Density, density of states near the Fermi level and volume per atom of crystals of space group I-4m2

In this section I turn to 13 crystals of space group I-4m2. Their density, density of states near the Fermi level and volume per atom, as listed below, come from calculations with PBE that I carried out in GPAW 26.7.0.

| crystal | density (g/cm³) | DOS within 0.2 eV of the Fermi level (states/eV per atom) | volume per atom (Å³) |
|---|---|---|---|
| WGeO4 | 6.2 | 0.11 | 14.20 |
| Ge2Sn3C | 5.7 | 0.18 | 24.83 |
| NbWO4 | 8.3 | 0.25 | 11.43 |
| AlCuAu2 | 12.8 | 0.26 | 15.75 |
| In2SnTe2S2 | 5.6 | 0.26 | 28.11 |
| HfPtRuSi2 | 11.2 | 0.37 | 15.70 |
| ZrPdRuSi2 | 7.5 | 0.44 | 15.75 |
| HfNiRuSi2 | 9.0 | 0.48 | 14.58 |
| ZrNiRuSi2 | 6.9 | 0.49 | 14.72 |
| BaFeCoAs2 | 6.7 | 0.57 | 19.86 |
| TiNiRuSi2 | 6.2 | 0.61 | 14.13 |
| NbAl2Ni | 5.8 | 0.87 | 14.84 |
| LaFePtGe2 | 9.3 | 0.93 | 19.13 |

Between density and volume per atom the table shows no evident connection. Dividing the mean atomic mass, in u, by the volume per atom, in Å³, and multiplying by 1.6605 yields the density in g/cm³. Along TiNiRuSi2 14.13 Å³, ZrNiRuSi2 14.72 Å³, HfNiRuSi2 14.58 Å³, with one element replaced by the next one down its group each time, the volume per atom does not move in one direction only. No crystal in the table exceeds In2SnTe2S2 in volume per atom (28.11 Å³), and none falls below NbWO4 (11.43 Å³). Similar densities do not imply similar volumes per atom, as Ge2Sn3C and NbAl2Ni show: 5.7 g/cm³ and 5.8 g/cm³ in density, but 24.83 Å³ and 14.84 Å³ in volume per atom.